# Band gaps for a set of crystals of space group R-3m that contain oxygen

For 14 crystals of space group R-3m that contain oxygen, band gaps were calculated with PBE using GPAW. The results are given below. All structures were first relaxed with r2SCAN and then used as input. Mean atomic masses are derived from the formulas, not from the calculations.

```
crystal     band gap (eV)  mean atomic mass (u)
SrHgO2               2.35                    80
LuAgO2               2.12                    79
Mo2As2O              0.00                    72
LaAgO2               2.97                    70
InAgO2               0.32                    64
Ga6O                 0.00                    62
LaCuO2               2.50                    59
ScAgO2               2.16                    46
Zn2Ga3InO8           2.05                    42
Sc3Zn2InO8           2.95                    36
Zn2Al3InO8           2.85                    32
MgGeO2               0.94                    32
Al6O                 0.00                    25
B6O                  1.89                    12
```

No clear relation between mean atomic mass and band gap is seen in this table. Averaged over the 3 entries that contain zinc, the band gap is 2.62 eV, compared with 1.39 eV for the rest.